# Computed c-axis thermal expansion coefficient at 300 K and bulk modulus, crystals of two elements

Given: the c-axis thermal expansion coefficient at 300 K and bulk modulus of 10 crystals of two elements, as calculated with PET-OMAD-S in UPET.

```
crystal,structure,c-axis thermal expansion coefficient at 300 K (×10⁻⁶/K),bulk modulus (GPa)
TaN,NiAs type,-5.06,319.66
TiO,NiAs type,-2.59,234.85
TaN,I4_1md,-1.69,310.23
NbN,I4_1md,0.10,294.15
WSi2,P6_222,6.20,215.12
TiAl,I4_1/amd,9.60,104.91
HfO2,P4_2/nmc,14.81,182.08
ScAg2,I4/mmm,16.20,98.09
InNi,P6/mmm,22.84,115.51
Li3As,P6_3/mmc,26.42,34.46
```

The c-axis thermal expansion coefficient at 300 K ranges from -5.06 ×10⁻⁶/K for TaN (NiAs type) to 26.42 ×10⁻⁶/K for Li3As. As a tendency, the bulk modulus is lower where the c-axis thermal expansion coefficient at 300 K is larger.

The tendency does not hold for TaN (I4_1md) against TiO. With a c-axis thermal expansion coefficient at 300 K of -1.69 ×10⁻⁶/K against -2.59 ×10⁻⁶/K, TaN (I4_1md) still has a bulk modulus of 310.23 GPa, which is higher than the 234.85 GPa of TiO. Split the table: 3 crystals contain nitrogen, with a mean c-axis thermal expansion coefficient at 300 K of -2.22 ×10⁻⁶/K. The others average 13.35 ×10⁻⁶/K.